### Longitudinal speed of sound, elastic constant C12 and transverse speed of sound for a set of crystals of space group Pm-3m that contain carbon

We calculated the longitudinal speed of sound, elastic constant C12 and transverse speed of sound of 7 crystals of space group Pm-3m that contain carbon with PBE in the unnamed plane-wave code and give the results in the table.

\begin{tabular}{lrrr}
\hline
crystal & longitudinal speed of sound (km/s) & C12 (GPa) & transverse speed of sound (km/s) \\
\hline
GaCd3C & 3.25 & 50.8 & 1.287 \\
CaNi3C & 5.45 & 104.5 & 2.115 \\
Fe4C & 6.22 & 158.9 & 2.525 \\
LiNi3C & 6.18 & 88.7 & 2.927 \\
GaFe3C & 6.68 & 114.7 & 3.502 \\
HfTa3C4 & 6.57 & 110.6 & 4.006 \\
Mn3GaC & 7.10 & 100.1 & 4.034 \\
\hline
\end{tabular}

The transverse speed of sound is highest for Mn3GaC (4.034 km/s) and lowest for GaCd3C (1.287 km/s). On the whole, the transverse speed of sound rises with the longitudinal speed of sound: where the longitudinal speed of sound is higher, the transverse speed of sound tends to be higher too. Compare Fe4C and LiNi3C: the longitudinal speed of sound is 6.22 km/s for Fe4C and 6.18 km/s for LiNi3C, while the transverse speed of sound is 2.525 km/s and 2.927 km/s. So here the higher longitudinal speed of sound goes with the lower transverse speed of sound.